Crystals of space group C2/c: maximum zone-centre phonon frequency without LO shift and formation energy

Calculated quantities: maximum zone-centre phonon frequency without LO shift and formation energy. Set: 15 crystals of space group C2/c. Method: MACE-MPA-0. Program: MACE.

| crystal | max. phonon at Γ, no LO shift (cm⁻¹) | formation energy (eV/atom) |
|---|---|---|
| CoCu3 | 237.19 | 0.1155 |
| In2CuSn2 | 145.23 | 0.0087 |
| Al2AuBi2 | 241.07 | -0.0483 |
| Pb2TeS5 | 256.01 | -0.0871 |
| Au2GeO2 | 407.33 | -0.4998 |
| PtP2 | 460.77 | -0.6080 |
| NaMgAlS3 | 522.24 | -1.0645 |
| Na2GeO2 | 498.55 | -1.3854 |
| Zn3As2O8 | 872.98 | -1.5152 |
| Ti3CN2 | 683.72 | -1.5243 |
| MgRuO3 | 603.67 | -1.6870 |
| LiMgBO3 | 1242.09 | -2.5591 |
| Na2TaNbO6 | 723.72 | -2.6459 |
| SiO2 | 1176.28 | -2.9793 |
| ScAlO3 | 733.49 | -3.3243 |

The largest value of formation energy is found for CoCu3, the smallest for ScAlO3. The two values are 0.1155 eV/atom and -3.3243 eV/atom. A higher maximum zone-centre phonon frequency without LO shift is mostly accompanied by a lower formation energy. Compare LiMgBO3 (maximum zone-centre phonon frequency without LO shift 1242.09 cm⁻¹, formation energy -2.5591 eV/atom) with ScAlO3 (maximum zone-centre phonon frequency without LO shift 733.49 cm⁻¹, formation energy -3.3243 eV/atom). Here the crystal with the higher maximum zone-centre phonon frequency without LO shift has the higher formation energy. The comparison of Zn3As2O8 with MgRuO3 gives a further deviation. Although the maximum zone-centre phonon frequency without LO shift of Zn3As2O8 is higher (872.98 cm⁻¹ against 603.67 cm⁻¹), the formation energy of Zn3As2O8 is higher (-1.5152 eV/atom against -1.6870 eV/atom). Averaged over the 8 crystals that contain oxygen, the formation energy is -2.0745 eV/atom. Averaged over the rest, it is -0.4583 eV/atom.